The table below lists the elastic constant C13, maximum zone-centre phonon frequency without LO shift and elastic constant C12 of 17 crystals that contain gold, calculated with SevenNet-l3i5 in SevenNet.

| crystal | C13 (GPa) | max. phonon at Γ, no LO shift (cm⁻¹) | C12 (GPa) |
|---|---|---|---|
| InAuSe (P4/mmm) | 6.3 | 119.2 | 58.30 |
| In2AuSb3 (P-3m1) | 32.3 | 104.0 | 38.92 |
| In2AuSn (P3m1) | 39.6 | 115.6 | 35.80 |
| Cd2AuPtGe2 (R-3m) | 45.3 | 137.0 | 62.41 |
| NiAuSn4 (P4/mmm) | 45.4 | 114.1 | 63.75 |
| CaZrAu2Sn2 (R3m) | 51.8 | 174.6 | 63.64 |
| Cu9AuSn2 (P3m1) | 66.2 | 267.0 | 93.81 |
| Ce2AuO4 (I4/mmm) | 68.0 | 532.4 | 191.38 |
| Zn2Fe3Au (P-3m1) | 78.5 | 209.1 | 110.75 |
| Ga2Cu9Au (P3m1) | 95.5 | 268.0 | 123.15 |
| ScZn2AuPd4 (R-3m) | 96.8 | 213.8 | 119.25 |
| InAgAu2 (P-6m2) | 98.6 | 162.4 | 75.39 |
| Mn2Ni4AuSi (R-3m) | 100.9 | 332.2 | 122.39 |
| Ga2FeAu (P4/mmm) | 110.2 | 240.0 | 109.35 |
| Mn6GaAuC2 (P4/mmm) | 112.5 | 806.3 | 138.36 |
| Ni2AuSn (P-6m2) | 113.1 | 266.1 | 151.13 |
| ScZnAu6 (P4/mmm) | 117.5 | 181.7 | 119.44 |

- The elastic constant C12 ranges from 35.80 GPa for In2AuSn to 191.38 GPa for Ce2AuO4.
- Crystals with a higher elastic constant C12 tend to have a higher maximum zone-centre phonon frequency without LO shift as well, though the trend is not strict.
- Compare ScZnAu6 with Cu9AuSn2. The former has the higher elastic constant C12, 119.44 GPa against 93.81 GPa, but its maximum zone-centre phonon frequency without LO shift is lower, 181.7 cm⁻¹ against 267.0 cm⁻¹.
- Ni2AuSn is also an exception when set beside Mn2Ni4AuSi, because its elastic constant C12 of 151.13 GPa is higher than the 122.39 GPa of Mn2Ni4AuSi while its maximum zone-centre phonon frequency without LO shift of 266.1 cm⁻¹ is lower than the 332.2 cm⁻¹ of Mn2Ni4AuSi.